We calculated the mean nearest-neighbour distance and surface energy of 18 films that contain aluminium with PBEsol. The calculations were run in VASP, and the results are collected in the table below.

| crystal | crystal structure | film | mean nearest-neighbour distance (Å) | surface energy (J/m²) |
|---|---|---|---|---|
| Sc2Al(10-10) | P6_3/mmc | 16.8 Å | 2.856 | 1.56 |
| Al2PN(10-10) | R-3m | 5.4 Å | 2.039 | 0.93 |
| Al2Cu(10-10) | P-3m1 | 9.8 Å | 2.471 | 1.22 |
| InAlN2(11-20) | R3m | 4.9 Å | 1.895 | 1.71 |
| AlGaCo2(110) | P4/mmm | 4.0 Å | 2.447 | 2.22 |
| Zn2Al3(001) | C2/m | 11.9 Å | 2.737 | 1.09 |
| Al4Co3(110) | C2/m | 10.9 Å | 2.323 | 1.85 |
| Al4C3(11-20) | R-3m | 5.0 Å | 1.954 | 2.11 |
| TaAl2Pt(010) | Pmc2_1 | 17.0 Å | 2.668 | 2.49 |
| Al12W(001) | Im-3 | 11.3 Å | 2.688 | 1.36 |
| Al2CuAu(001) | P2_1/m | 6.3 Å | 2.467 | 1.60 |
| Al4Ag(10-11) | R-3m | 10.0 Å | 2.689 | 1.04 |
| AlGaCu2O4(11-20) | P-3m1 | 5.8 Å | 1.829 | 1.16 |
| AlNi2AuSb2(11-20) | R3m | 8.3 Å | 2.487 | 1.05 |
| Al2AsP(010) | Pmc2_1 | 13.6 Å | 2.383 | 0.75 |
| AlGa2P3(100) | C2 | 5.8 Å | 2.337 | 1.01 |
| Al7Cu(110) | Pmmm | 6.8 Å | 2.714 | 0.92 |
| Al5Mo(10-10) | P6_322 | 8.5 Å | 2.661 | 2.11 |

In this table the surface energy and the mean nearest-neighbour distance show no clear relation to each other.